What follows are the calculated ionisation energy, electron affinity and minimum direct gap of 11 films that contain oxygen. The method was PBEsol, and the program was VASP.

```
crystal           crystal structure                    film  ionisation energy (eV)  electron affinity (eV)  minimum direct gap (eV)
V2SO4(010)                        –  12 Å, S at the surface                     6.7                     5.6                    1.324
Ca3CdO4(110)                 P4/mmm                   7.1 Å                     4.2                     2.3                    2.180
HfO2(100)                    rutile                  12.0 Å                     7.7                     3.8                    4.047
Ga2O3(10-11)                   R-3c                   6.2 Å                     7.9                     5.1                    2.791
ScZnAlO4(11-20)                 R3m                   6.5 Å                     5.4                     2.8                    2.622
YVO4(100)                  I4_1/amd                  10.7 Å                     7.3                     4.6                    2.956
AlGaCu2O4(11-20)              P-3m1                   4.4 Å                     4.7                     3.8                    0.907
Ba3Lu2O6(101)                I4/mmm                  12.6 Å                     4.1                     1.4                    2.705
TiO2(010)                      Pbca                   9.2 Å                     7.9                     5.3                    2.601
MgZn3O4(11-20)                 P3m1                   4.9 Å                     5.8                     4.0                    1.880
CsNa3O2(100)                   C2/m                  20.1 Å                     2.8                     1.5                    1.323
```

Look down the table, and a pattern appears. A larger electron affinity generally goes with a higher ionisation energy. The tendency does not hold for V2SO4(010) and HfO2(100). Of the two, V2SO4(010) has the larger electron affinity, at 5.6 eV compared with 3.8 eV. But its ionisation energy of 6.7 eV is lower than the 7.7 eV of HfO2(100). The electron affinity spans a range from 1.4 eV for Ba3Lu2O6(101) to 5.6 eV for V2SO4(010).